### Formation energy, density and mean nearest-neighbour distance of crystals that contain titanium

The following table gathers 10 crystals that contain titanium, together with their formation energy, density and mean nearest-neighbour distance as calculated at the r2SCAN level in VASP 6.6.1.

```
crystal,formation energy (eV/atom),density (g/cm³),mean nearest-neighbour distance (Å)
TiTa2Al9 (C2/m),-0.40,5.8,2.698
TiSn3Te2Se2S4 (C2/m),-0.57,5.0,2.599
Ti2TaNbSi4 (Pmm2),-0.41,6.6,2.594
TiTa2VSi4 (Pmm2),-0.32,8.0,2.583
HfTiSi3Ge (Cm),-0.50,6.8,2.539
ZrTiV2Si8 (C222),-0.42,4.6,2.511
Sr3ZrTi2O9 (P4/mmm),-3.51,5.1,2.130
Ti3Nb2N5 (I4/mmm),-1.65,6.6,2.130
SrCaTi2O6 (Fm-3m),-3.46,4.5,2.104
HfTi5Cr2N8 (I4/mmm),-1.67,6.8,2.076
```

The formation energy is highest for TiTa2VSi4, at −0.32 eV/atom, and lowest for Sr3ZrTi2O9, at −3.51 eV/atom. There is a general tendency in the table for the mean nearest-neighbour distance to increase as the formation energy increases. Contrary to this tendency, TiTa2VSi4 has a higher formation energy than TiSn3Te2Se2S4 (−0.32 eV/atom against −0.57 eV/atom), while its mean nearest-neighbour distance is smaller (2.583 Å against 2.599 Å).